This table contains calculated values of the density and volume per atom for 15 crystals that contain sodium. The calculations were made with PET-OMAD-S in UPET.

```
crystal,structure,density (g/cm³),volume per atom (Å³)
Na6SeC,Pmmm,1.7,28.186
Na4HgRh2Si,R3m,6.1,17.781
Na2MgPb,P6_3/mmc,4.1,28.334
NaScTeS,P2_1/m,4.0,23.617
NaNbAg2Te4,I-42m,5.2,33.413
NaAuSe,P6_3/mmc,7.3,22.526
NaAgO,I4/mmm,4.8,17.037
Na2IBr,P4/mmm,3.5,29.705
NaLiO2,P6_3/mmc,2.5,10.456
NaTi2BiO6,R3,6.0,11.635
K3NaBr4,Pm-3m,2.9,33.234
NaNO2,Imm2,2.1,13.399
Na2LiSb,P6_3mc,2.8,25.761
Na3BrO,Pm-3m,2.9,18.882
NaLiNbSbS6,R3,3.0,24.315
```

NaNbAg2Te4 has the largest volume per atom of the table, 33.413 Å³, and NaLiO2 the smallest, 10.456 Å³. Sorting by the density does not bring the volume per atom into any recognisable order. Mean atomic mass in u, divided by volume per atom in Å³ and multiplied by 1.6605, gives the density in g/cm³. Crystals that contain oxygen, 5 in number, have a mean volume per atom of 14.282 Å³. For the others the mean is 26.687 Å³.